### Density, lattice parameter a and maximum zone-centre phonon frequency without LO shift in crystals with the rock-salt structure

Here we compare density, lattice parameter a and maximum zone-centre phonon frequency without LO shift for 8 crystals with the rock-salt structure. The values come from calculations with PET-MAD-S 1.6, run in UPET. The mean atomic mass is not a calculated result. It follows from the formula.

| crystal | density (g/cm³) | a (Å) | mean atomic mass (u) | max. phonon at Γ, no LO shift (cm⁻¹) |
|---|---|---|---|---|
| CsI | 3.7 | 7.77 | 130 | 61.98 |
| InSb | 7.0 | 6.08 | 118 | 97.46 |
| HgS | 9.1 | 5.54 | 116 | 124.86 |
| LaAs | 6.1 | 6.15 | 107 | 135.32 |
| HfN | 13.8 | 4.53 | 96 | 493.07 |
| ZrN | 7.2 | 4.60 | 53 | 475.69 |
| SrO | 5.0 | 5.16 | 52 | 210.33 |
| TiN | 5.4 | 4.24 | 31 | 535.39 |

Lattice parameter a and maximum zone-centre phonon frequency without LO shift tend to move in opposite directions. Where the lattice parameter a is larger, the maximum zone-centre phonon frequency without LO shift is mostly lower. Not every crystal fits. LaAs has a larger lattice parameter a than InSb (6.15 Å against 6.08 Å), but a higher maximum zone-centre phonon frequency without LO shift (135.32 cm⁻¹ against 97.46 cm⁻¹). In the series TiN 535.39 cm⁻¹, ZrN 475.69 cm⁻¹, HfN 493.07 cm⁻¹, only one element is replaced, down the same group. The maximum zone-centre phonon frequency without LO shift goes up at some steps and down at others. Split the table in two. The 3 crystals that contain nitrogen average 501.38 cm⁻¹ in maximum zone-centre phonon frequency without LO shift, the others 125.99 cm⁻¹.